Substitution energy, change in volume per atom and density of states near the Fermi level in tin-doped crystals

Below you find the substitution energy, change in volume per atom and density of states near the Fermi level of 14 tin-doped crystals. None of these values were measured. They were calculated with PBEsol in the unnamed plane-wave code.

```json
[
  {"crystal": "Ti4Co7Ge6", "crystal structure": "Im-3m", "defect": "Sn-doped, cell of 34 atoms", "substitution energy (eV)": 1.17, "change in volume (%)": 1.6, "DOS within 0.4 eV of the Fermi level (states/eV per atom)": 0.8},
  {"crystal": "TiPt3", "crystal structure": "Cu3Au type", "defect": "Sn-doped, cell of 32 atoms", "substitution energy (eV)": 1.93, "change in volume (%)": 1.2, "DOS within 0.4 eV of the Fermi level (states/eV per atom)": 0.9},
  {"crystal": "YSi3", "crystal structure": "I4/mmm", "defect": "Sn-doped, cell of 32 atoms", "substitution energy (eV)": 0.64, "change in volume (%)": 2.0, "DOS within 0.4 eV of the Fermi level (states/eV per atom)": 0.4},
  {"crystal": "AlPt", "crystal structure": "P2_13", "defect": "Sn-doped, cell of 32 atoms", "substitution energy (eV)": 3.55, "change in volume (%)": 2.6, "DOS within 0.4 eV of the Fermi level (states/eV per atom)": 0.2},
  {"crystal": "Hf2SiGeTe2", "crystal structure": "P-4m2", "defect": "Sn-doped, cell of 24 atoms", "substitution energy (eV)": 3.49, "change in volume (%)": 6.4, "DOS within 0.4 eV of the Fermi level (states/eV per atom)": 0.3},
  {"crystal": "NiSb", "crystal structure": "NiAs type", "defect": "Sn-doped, cell of 32 atoms", "substitution energy (eV)": -0.14, "change in volume (%)": -0.2, "DOS within 0.4 eV of the Fermi level (states/eV per atom)": 0.5},
  {"crystal": "Ga3Te4", "crystal structure": "I4_1/amd", "defect": "Sn-doped, cell of 28 atoms", "substitution energy (eV)": 0.11, "change in volume (%)": 1.9, "DOS within 0.4 eV of the Fermi level (states/eV per atom)": 0.3},
  {"crystal": "Nb2AlC", "crystal structure": "P6_3/mmc", "defect": "Sn-doped, cell of 32 atoms", "substitution energy (eV)": 0.13, "change in volume (%)": 1.0, "DOS within 0.4 eV of the Fermi level (states/eV per atom)": 0.4},
  {"crystal": "Ti2O3", "crystal structure": "R-3c", "defect": "Sn-doped, cell of 40 atoms", "substitution energy (eV)": 5.32, "change in volume (%)": 2.4, "DOS within 0.4 eV of the Fermi level (states/eV per atom)": 0.5},
  {"crystal": "TiFe4Si3", "crystal structure": "P4/mmm", "defect": "Sn-doped, cell of 32 atoms", "substitution energy (eV)": 2.95, "change in volume (%)": 2.7, "DOS within 0.4 eV of the Fermi level (states/eV per atom)": 0.4},
  {"crystal": "AlPt2", "crystal structure": "Pnma", "defect": "Sn-doped, cell of 24 atoms", "substitution energy (eV)": 1.65, "change in volume (%)": 2.2, "DOS within 0.4 eV of the Fermi level (states/eV per atom)": 0.4},
  {"crystal": "Ba2MgGa7", "crystal structure": "P-4m2", "defect": "Sn-doped, cell of 40 atoms", "substitution energy (eV)": -0.21, "change in volume (%)": 0.6, "DOS within 0.4 eV of the Fermi level (states/eV per atom)": 0.3},
  {"crystal": "Ga3AlAs4", "crystal structure": "Pm-3m", "defect": "Sn-doped, cell of 32 atoms", "substitution energy (eV)": 0.36, "change in volume (%)": 1.9, "DOS within 0.4 eV of the Fermi level (states/eV per atom)": 0.5},
  {"crystal": "InRh", "crystal structure": "CsCl type", "defect": "Sn-doped, cell of 32 atoms", "substitution energy (eV)": 0.12, "change in volume (%)": 0.1, "DOS within 0.4 eV of the Fermi level (states/eV per atom)": 0.5}
]
```

A pattern appears when we sort by change in volume per atom. As the change in volume per atom becomes larger, the substitution energy mostly becomes higher. Some crystals may break the pattern. Be careful with this trend. For Sn-doped YSi3, the change in volume per atom is 2.0 % and the substitution energy is 0.64 eV. For Sn-doped TiPt3, the change in volume per atom is 1.2 % and the substitution energy is 1.93 eV. Here the larger change in volume per atom comes with a substitution energy that is lower.

Sn-doped Hf2SiGeTe2 and Sn-doped Ti2O3 give a further exception. Look first at the change in volume per atom. Sn-doped Hf2SiGeTe2 has 6.4 %, and Sn-doped Ti2O3 has 2.4 %. Now look at the substitution energy. Sn-doped Hf2SiGeTe2 has 3.49 eV, and Sn-doped Ti2O3 has 5.32 eV. So the substitution energy of Sn-doped Hf2SiGeTe2 is lower, even though its change in volume per atom is larger. Which crystal has the largest change in volume per atom? The answer is Sn-doped Hf2SiGeTe2, with 6.4 %. The smallest change in volume per atom is found for Sn-doped NiSb, with -0.2 %. Take the 3 crystals that contain silicon. Their change in volume per atom averages 3.7 %. The other crystals average 1.4 %.